Below you'll find 8 crystals that contain sulfur with their volume per atom, density and band gap. These are calculated values. The method was PBE, run in GPAW 26.7.0. Unlike the other columns, the mean atomic mass is fixed by the formula.

```
crystal    structure  volume per atom (Å³)  density (g/cm³)  mean atomic mass (u)  band gap (eV)
ZrSn3S8         R-3m                 24.35            4.000                  58.7           0.66
Ta2S5           Pmm2                 22.88            5.414                  74.6           0.00
ScInS3            Cm                 22.40            3.796                  51.2           1.11
ScGaS3           R3c                 20.30            3.450                  42.2           1.46
Ge4Sn3S7        C2/m                 22.14            4.667                  62.2           0.00
TiCrS2         P-3m1                 14.81            4.596                  41.0           0.00
Nb2GaCoS2         Pm                 15.47            6.773                  63.1           0.00
Zn2GaCuS4      I-42m                 19.80            4.113                  49.0           1.09
```

Crystals with a higher density mostly have a smaller band gap. It is a tendency, not a strict rule. Zn2GaCuS4 is one case that doesn't fit. Its density of 4.113 g/cm³ is higher than the 4.000 g/cm³ of ZrSn3S8. Its band gap of 1.09 eV is larger than the 0.66 eV of ZrSn3S8. Nb2GaCoS2 comes out with the highest density, 6.773 g/cm³. At the other end is ScGaS3, with 3.450 g/cm³.